The table lists the substitution energy and distance to the site's neighbours of 9 oxygen-doped crystals that contain phosphorus, calculated with MACE-MPA-0 in MACE.

```
crystal    crystal structure                                                              defect  substitution energy (eV)  mean distance to neighbours (Å)
P                          –                                    O-doped, sheet, cell of 32 atoms                    -1.030                             2.12
Cu4SnP10                 R3m                                           O-doped, cell of 30 atoms                    -1.129                             2.34
Al3PN2                  P3m1                                           O-doped, cell of 24 atoms                    -1.487                             2.06
Al3P2N                  C222                                           O-doped, cell of 24 atoms                    -1.544                             2.06
Al4PN3                    Pm  O-doped, +1.5% biaxial strain in the (001) plane, cell of 32 atoms                    -1.874                             2.05
Al2InAsP2               P3m1                                           O-doped, cell of 24 atoms                    -1.929                             2.26
AlGa2AsP2               Imm2                                           O-doped, cell of 30 atoms                    -1.946                             2.38
GaAlP2                  P3m1                                           O-doped, cell of 36 atoms                    -2.252                             2.31
B2PN                      Cm                                           O-doped, cell of 32 atoms                    -2.335                             1.90
```

No systematic trend connects the distance to the site's neighbours with the substitution energy in the table. Energies are given for neutral defects, with the pure elements as the source and sink of exchanged atoms.